## Crystals that contain phosphorus, calculated isotopically pure lattice thermal conductivity at 300 K, minimum direct gap, volume per atom and minimum optical phonon frequency

Listed: isotopically pure lattice thermal conductivity at 300 K, minimum direct gap, volume per atom and minimum optical phonon frequency of 9 crystals that contain phosphorus. All values were calculated with r2SCAN in the unnamed plane-wave code.

```
crystal            lattice thermal conductivity at 300 K, single isotopes (W/(m K))  minimum direct gap (eV)  volume per atom (Å³)  min. optical phonon at Γ (cm⁻¹)
Al2Ga3P5 (R3m)                                                                 50.0                     2.32                  20.4                             60.1
Al6Sb2AsP3 (P3m1)                                                              31.1                     1.03                  23.7                             41.8
GaAlP2 (I-42d)                                                                 45.7                     1.91                  20.4                            120.7
AlGaIn2P4 (R3m)                                                                37.0                     1.34                  23.0                             49.0
AlGaIn2P4 (P-4m2)                                                              39.4                     1.74                  22.9                             65.6
AlInBP3 (Cm)                                                                   26.8                     1.02                  18.7                             99.2
Al2In2SbP3 (Amm2)                                                              20.5                     1.00                  25.1                             54.6
Al3InP4 (Pmm2)                                                                 32.2                     1.84                  21.7                             85.2
GaAlP2 (Pmn2_1)                                                                48.3                     1.85                  20.4                             89.3
```

The minimum optical phonon frequency and the volume per atom tend to move in opposite directions. Al3InP4 and Al2Ga3P5 run against this. Al3InP4 has the higher minimum optical phonon frequency (85.2 cm⁻¹ against 60.1 cm⁻¹), but its volume per atom, 21.7 Å³, is larger than the 20.4 Å³ of Al2Ga3P5. Al2In2SbP3 has the largest volume per atom (25.1 Å³) and AlInBP3 the smallest volume per atom (18.7 Å³).